**Calculated values of formation energy, refractive index, Young's modulus and elastic constant C11: crystals of space group P6_3mc**

For each of the 6 crystals of space group P6_3mc below, the formation energy, refractive index, Young's modulus and elastic constant C11 were calculated with PBE, using VASP.

| crystal | formation energy (eV/atom) | long-wavelength refractive index | Young's modulus (GPa) | C11 (GPa) |
|---|---|---|---|---|
| K6ZnTe4 | -0.9643 | 2.074 | 19.63 | 28.3 |
| SiC | -0.2722 | 2.669 | 432.31 | 487.2 |
| GeSiC2 | 0.0707 | 2.751 | 384.33 | 433.6 |
| ScGa2N3 | -0.8053 | 2.536 | 178.10 | 265.3 |
| ZnS | -0.8031 | 2.426 | 85.11 | 116.2 |
| MgZnSe2 | -0.9665 | 2.429 | 52.44 | 78.2 |

There is a broad tendency for the Young's modulus and the refractive index to rise together, with some exceptions. Compare SiC and GeSiC2: the Young's modulus is higher for SiC (432.31 GPa as opposed to 384.33 GPa), yet the refractive index of SiC is lower, at 2.669 against 2.751. In terms of refractive index, GeSiC2 comes top with 2.751 and K6ZnTe4 bottom with 2.074.